Computed Fermi velocity, density of states near the Fermi level and density of selected crystals that contain silver

This table gives calculated values of the Fermi velocity, density of states near the Fermi level and density for 15 crystals that contain silver. All calculations were carried out with TPSS in VASP 6.6.1.

| crystal | structure | mean Fermi velocity (×10⁵ m/s) | DOS within 0.2 eV of the Fermi level (states/eV per atom) | density (g/cm³) |
|---|---|---|---|---|
| Al3Ag | Cu3Au type | 12.9 | 0.346 | 4.74 |
| MgAg | CsCl type | 12.7 | 0.284 | 6.04 |
| ScAg | CsCl type | 4.5 | 0.831 | 6.40 |
| AlAg | CsCl type | 8.1 | 0.442 | 6.78 |
| TiAg | P4/nmm | 4.0 | 0.459 | 7.62 |
| MgAg3 | Cu3Au type | 12.8 | 0.285 | 8.27 |
| TiAg3 | Cu3Au type | 2.5 | 1.363 | 8.84 |
| InAg | CsCl type | 11.9 | 0.393 | 9.00 |
| ZnAg | P4/mmm | 14.3 | 0.244 | 9.37 |
| CdAg | CsCl type | 15.0 | 0.257 | 9.80 |
| AgMo3 | Cu3Au type | 6.3 | 0.603 | 10.46 |
| AgMo | Cmmm | 5.5 | 0.724 | 10.55 |
| AgW | Cmmm | 5.6 | 0.696 | 14.70 |
| AgRe | Cmmm | 5.7 | 0.773 | 15.42 |
| AgPt | NiAs type | 8.5 | 0.399 | 15.73 |

On the whole, the density of states near the Fermi level is lower where the Fermi velocity is higher. AgRe and TiAg go against this tendency. The Fermi velocity is higher for AgRe (5.7 ×10⁵ m/s) than for TiAg (4.0 ×10⁵ m/s), whereas the density of states near the Fermi level of AgRe, 0.773 states/eV per atom, is higher than that of TiAg, 0.459 states/eV per atom.

The same is true of Al3Ag and MgAg. With a Fermi velocity of 12.9 ×10⁵ m/s, Al3Ag sits above MgAg at 12.7 ×10⁵ m/s, yet the density of states near the Fermi level of Al3Ag (0.346 states/eV per atom) is higher than that of MgAg (0.284 states/eV per atom). Of the crystals in the table, TiAg3 has the highest density of states near the Fermi level (1.363 states/eV per atom) and ZnAg the lowest density of states near the Fermi level (0.244 states/eV per atom).